We calculate the mean nearest-neighbour distance and Poisson's ratio of 13 crystals of space group Fmm2 with MACE-MPA-0 in MACE, and the following table reports the results.

```
crystal       mean nearest-neighbour distance (Å)  Poisson's ratio
SrCuGe3                                     2.668             0.35
MnFePt                                      2.637             0.26
Mo3Si4Ge2                                   2.604             0.20
Mg2ZnHgTe2S2                                2.536             0.33
TaNb7P8                                     2.513             0.26
MnFeNi                                      2.507             0.23
MnFeCo                                      2.467             0.21
Al8SbAs4PN2                                 2.283             0.35
Al2B2Sb3P                                   2.232             0.35
Nb4CN3                                      2.232             0.33
FeCoNi2B2                                   2.133             0.29
MnCoNi2B2                                   2.125             0.27
Ca2Ti2SO5                                   2.003             0.28
```

For the mean nearest-neighbour distance, SrCuGe3 marks the upper end of the table at 2.668 Å, and Ca2Ti2SO5 marks the lower end at 2.003 Å. We find no clear connection between the mean nearest-neighbour distance and the Poisson's ratio of these crystals. For Mg2ZnHgTe2S2 the mean nearest-neighbour distance is 2.536 Å, for TaNb7P8 it is 2.513 Å, almost the same. The Poisson's ratio, in contrast, differs clearly: 0.33 and 0.26.